## Table of extinction coefficient at 193 nm, refractive index at 193 nm, band gap and reflectance at 589 nm for crystals that contain silicon

Below are extinction coefficient at 193 nm, refractive index at 193 nm, band gap and reflectance at 589 nm for 9 crystals that contain silicon. All numbers come from mBJ calculations run in VASP. Geometries come from an earlier relaxation with HSE06.

```
crystal                    extinction coefficient at 193 nm  refractive index at 193 nm  band gap (eV)  reflectance at 589 nm (%)
SiGeO4 (I-4)                                           0.00                         1.5          7.788                       2.84
MgSiO3 (R-3)                                           0.00                         1.7          8.200                       5.54
CdCu2SiTe4 (Ama2)                                      2.13                         1.8          0.761                      28.62
CdCu2SiTe4 (I-42m)                                     1.98                         1.9          0.957                      29.61
GeSiO3 (cubic perovskite)                              1.59                         2.4          3.317                      17.42
ZnSiN2 (Pna2_1)                                        0.30                         2.7          4.417                      12.01
FeSi (P2_13)                                           2.33                         2.8          0.374                      51.05
SiC (zinc blende)                                      0.64                         3.8          2.339                      18.55
SiC (P3m1)                                             0.72                         3.8          2.713                      18.64
```

Of all entries, FeSi has the highest reflectance at 589 nm (51.05 %) and SiGeO4 the lowest (2.84 %). The reflectance at 589 nm mostly runs against the band gap here, with some exceptions. MgSiO3 and SiGeO4 go against this: MgSiO3 has the larger band gap (8.200 eV against 7.788 eV), yet its reflectance at 589 nm is higher, 5.54 % against 2.84 %. Mean reflectance at 589 nm: 8.60 % for the 3 crystals that contain oxygen, 26.41 % for all others.